**Calculated elastic constant C11 and density of crystals that contain zirconium**

For 8 crystals that contain zirconium, the elastic constant C11 and density were calculated with SevenNet-l3i5 using SevenNet 0.13.0, and the results are gathered in the following table.

| crystal | C11 (GPa) | density (g/cm³) |
|---|---|---|
| ZrIr3 (Cu3Au type) | 381.89 | 17.508 |
| ZrVWC2 (R3m) | 336.03 | 9.310 |
| Zr3As4 (I-43d) | 198.80 | 6.987 |
| ZrCoP (P-62m) | 207.04 | 7.023 |
| Ca2ZrSnO6 (P4/mmm) | 256.89 | 4.606 |
| Zr2TiGe (Heusler) | 135.48 | 6.382 |
| Zr3Ti3In2C2 (P-4m2) | 254.71 | 6.448 |
| ZrIr3B2 (P6/mmm) | 377.46 | 14.447 |

There is a general tendency for the elastic constant C11 to increase along with the density: a higher density usually goes together with a higher elastic constant C11. The comparison between Zr3As4 and Ca2ZrSnO6 does not fit this picture. The density of Zr3As4 is 6.987 g/cm³, higher than the 4.606 g/cm³ of Ca2ZrSnO6, but the elastic constant C11 of Zr3As4 is lower, at 198.80 GPa compared with 256.89 GPa. A close match in density does not guarantee a similar elastic constant C11: Zr2TiGe and Zr3Ti3In2C2, with 6.382 g/cm³ and 6.448 g/cm³, have an elastic constant C11 of 135.48 GPa and 254.71 GPa respectively.